Calculated distance to the site's neighbours, change in volume per atom and gap between filled and empty levels of point defects in crystals that contain barium

This table holds the distance to the site's neighbours, change in volume per atom and gap between filled and empty levels of 11 point defects in crystals that contain barium. All values were computed in the unnamed plane-wave code at the HSE06 level.

| crystal | crystal structure | defect | mean distance to neighbours (Å) | change in volume (%) | gap between filled and empty levels (eV) |
|---|---|---|---|---|---|
| BaScCuSe3 | Cmcm | 25% Pb | 2.812 | 5.2 | 0.000 |
| BaNi2As2O8 | R-3 | Ge-doped, cell of 52 atoms | 1.758 | 0.3 | 0.550 |
| BaLaAlS4 | P2_1/m | Sn-doped, cell of 28 atoms | 2.481 | 2.7 | 0.682 |
| BaCuN | C2/c | P-doped, cell of 36 atoms | 2.150 | 3.4 | 0.714 |
| BaZrO3 | cubic perovskite | 4.17% P | 2.438 | 3.1 | 1.292 |
| BaAu2SnS4 | C222_1 | Pb-doped, cell of 32 atoms | 2.529 | 0.4 | 1.333 |
| Ba2In2O5 | Ima2 | S-doped, cell of 36 atoms | 2.428 | 3.5 | 2.115 |
| BaHfN2 | P4/nmm | Ti-doped, cell of 32 atoms | 2.056 | -1.4 | 2.250 |
| BaNiO3 | P6_3mc | Pd-doped, cell of 30 atoms | 1.983 | 2.3 | 3.324 |
| BaTiO3 | P4mm | 12.5% Sr | 2.801 | -1.0 | 3.375 |
| Ba2LaTaO6 | R-3 | Se-doped, cell of 30 atoms | 2.702 | 4.7 | 3.703 |

The largest gap between filled and empty levels in the set belongs to Se-doped Ba2LaTaO6 at 3.703 eV, the smallest to BaScCuSe3 with 25% Pb at 0.000 eV. There is no clear connection here between the change in volume per atom and the gap between filled and empty levels. The mean gap between filled and empty levels is 2.393 eV for the 6 crystals that contain oxygen and 0.996 eV for those that do not.